### Table of effective electron mass, band gap and formation energy for crystals that contain lanthanum

The following table contains calculated effective electron mass, band gap and formation energy for 6 crystals that contain lanthanum. The calculations were done with PBE in SIESTA.

| crystal | structure | electron mass (mₑ) | band gap (eV) | formation energy (eV/atom) |
|---|---|---|---|---|
| La2LuScO6 | P4/mmm | 0.9 | 1.45 | −3.30 |
| La4S3N2 | Pnnm | 0.9 | 1.15 | −2.03 |
| LaLu5Al2O12 | Cm | 0.4 | 3.85 | −3.49 |
| LaGa2BO6 | R32 | 0.4 | 1.09 | −2.01 |
| LaAlO3 | P3m1 | 0.4 | 2.14 | −2.74 |
| LaMgAlO4 | I4mm | 0.3 | 2.16 | −2.48 |

LaLu5Al2O12 has the largest band gap in the table, at 3.85 eV, while the smallest band gap, 1.09 eV, belongs to LaGa2BO6. There is a general tendency for the band gap to be smaller when the formation energy is higher. The tendency does not hold for LaMgAlO4 and La2LuScO6. The formation energy of LaMgAlO4 is higher (−2.48 eV/atom, against −3.30 eV/atom for La2LuScO6). Its band gap is larger (2.16 eV, against 1.45 eV). I find a mean band gap of 2.72 eV for the 3 crystals that contain aluminium, and 1.23 eV for the rest. I note that PBE usually gives band gaps smaller than those measured. Whether all of these crystals can be prepared is not something these calculations show. Several exist only as hypothetical structures.